The following table holds density, formation energy and lattice parameter a of 11 crystals of space group Imm2 that contain phosphorus, as computed with PBE+D3(BJ) in VASP 6.6.1. The mean atomic mass is not a calculated result. It follows directly from the formula.

```
crystal   density (g/cm³)  formation energy (eV/atom)  mean atomic mass (u)   a (Å)
B4PN3                2.32                     −0.5195                 14.53  2.6714
GaB7PN7              2.72                     −0.1991                 17.15  2.6316
P2CO5                2.73                     −0.8489                 19.24  2.7294
InB7PN7              3.04                      0.0969                 19.97  2.6606
AlB7P8               2.23                      0.1863                 21.90  3.2738
B4AsPN2              2.90                      0.4420                 22.14  2.9746
ScB7P8               2.69                      0.2660                 23.03  3.2853
InB7P8               2.72                      0.3471                 27.39  3.3007
Al4AsPN2             2.63                      0.3044                 30.23  3.6009
Ga4PN3               5.36                     −0.0592                 43.99  3.4825
Ga4AsPN2             4.29                      0.5386                 51.60  3.6737
```

The lattice parameter a and the mean atomic mass tend to rise together here: a larger lattice parameter a usually comes with a higher mean atomic mass. Compare B4PN3 with GaB7PN7: the lattice parameter a of B4PN3 is larger (2.6714 Å against 2.6316 Å), and still its mean atomic mass is lower, at 14.53 u against 17.15 u. We split the table: 3 crystals contain arsenic and average 3.4164 Å for the lattice parameter a, the remaining ones 3.0044 Å.